## Table of change in volume per atom and distance to the site's neighbours: point defects in crystals that contain carbon

The table gives change in volume per atom and distance to the site's neighbours for 11 point defects in crystals that contain carbon, calculated with MACE-MPA-0 in MACE.

```
crystal  crystal structure                      defect  change in volume (%)  mean distance to neighbours (Å)
Hf2InC            P6_3/mmc  Ag-doped, cell of 32 atoms                 -0.61                           3.2167
Ti7C3N4                R3m                       25% S                  7.86                           2.5161
Ge3C                  P3m1  Ga-doped, cell of 36 atoms                 -0.47                           2.3872
TaNbC2               P-6m2   S-doped, cell of 32 atoms                  2.02                           2.3727
Si2GeC                P3m1                    12.5% Ga                  0.04                           2.3539
Ta2C             CdI2 type   P-doped, cell of 27 atoms                  2.53                           2.3390
TiTaC                 Imma                    6.25% Sc                  0.40                           2.2381
SnGeSiC                R3m  As-doped, cell of 28 atoms                 -1.37                           2.1793
SiGe3C4              P-43m  In-doped, cell of 32 atoms                  2.05                           2.1658
Ti5C2N3             I4/mmm                       20% W                  1.34                           2.1594
C                 P6_3/mmc  As-doped, cell of 48 atoms                  3.62                           1.8018
```

The distance to the site's neighbours and the change in volume per atom show no obvious connection here.